Films with (001) faces and their density of states near the Fermi level and work function

We consider 15 films with (001) faces. Their density of states near the Fermi level and work function were calculated with GPAW 26.7.0 at the LDA level and are listed below. The crystal structures had been relaxed with r2SCAN before these calculations.

| crystal | crystal structure | film | DOS within 0.2 eV of the Fermi level (states/eV per atom) | work function (eV) |
|---|---|---|---|---|
| Hf2Ta3(001) | C2/m | 14.5 Å | 1.25 | 3.6 |
| HfTa2Si6(001) | C222 | 6.6 Å | 0.86 | 4.4 |
| TiGe2(001) | Fddd | 13.1 Å | 0.72 | 4.4 |
| AlMoB(001) | Cmcm | 6.2 Å | 0.70 | 4.6 |
| CoWP(001) | Pnma | 6.7 Å | 0.63 | 4.6 |
| Ti2MoSi6(001) | C222 | 12.9 Å | 0.62 | 3.9 |
| PdSe2(001) | Pa-3 | 9.3 Å | 0.47 | 5.2 |
| Cd(001) | I4/mmm | 13.1 Å | 0.46 | 4.2 |
| TiRuO4(001) | P2_1/c | 4.9 Å | 0.43 | 6.1 |
| MgAl2Cu(001) | Cmcm | 7.0 Å | 0.39 | 4.1 |
| TiTa2C3(001) | Immm | 9.3 Å | 0.35 | 4.4 |
| TaC(001) | rock salt | 4.4 Å | 0.35 | 3.7 |
| YC2(001) | I4/mmm | 15.4 Å | 0.32 | 4.7 |
| Hf2NbC3(001) | I4/mmm | 13.6 Å | 0.21 | 3.9 |
| LuBi(001) | rock salt | 12.3 Å | 0.13 | 4.3 |

In this table, the work function and the density of states near the Fermi level show no clear relation. Of the crystals listed, Hf2Ta3(001) has the highest density of states near the Fermi level, 1.25 states/eV per atom, and LuBi(001) the lowest, 0.13 states/eV per atom. Separating the 3 crystals that contain hafnium from the others gives mean densities of states near the Fermi level of 0.77 states/eV per atom and 0.46 states/eV per atom, respectively.